### Calculated transverse speed of sound and longitudinal speed of sound of crystals of space group P-4m2

Below are transverse speed of sound and longitudinal speed of sound of 15 crystals of space group P-4m2, calculated with PET-OMAD-S using UPET.

```
crystal     transverse speed of sound (km/s)  longitudinal speed of sound (km/s)
ZnHgS2                                   1.9                                 4.0
Al2AsN                                   3.8                                 7.0
Nb2FeRuSb2                               2.8                                 5.4
Si3Sn                                    3.1                                 5.7
Li2Mg2BiAs                               2.5                                 4.2
GePb2C                                   1.5                                 3.1
GaBN2                                    5.6                                 9.5
SiSn3                                    2.0                                 3.8
Cd2SeS                                   1.7                                 3.8
MgZnS2                                   2.7                                 5.6
GeSn2C                                   2.2                                 4.3
ZnCd2HgTe4                               1.5                                 3.1
LaY3Al8                                  3.4                                 5.7
Hg4Se3S                                  1.3                                 3.0
MgZnO2                                   3.1                                 6.6
```

Of all entries, GaBN2 has the highest transverse speed of sound (5.6 km/s) and Hg4Se3S the lowest (1.3 km/s). Crystals with a higher transverse speed of sound mostly have a higher longitudinal speed of sound as well. The trend does not hold for LaY3Al8 and MgZnO2. Although the transverse speed of sound of LaY3Al8 is higher (3.4 km/s versus 3.1 km/s), its longitudinal speed of sound is lower (5.7 km/s versus 6.6 km/s).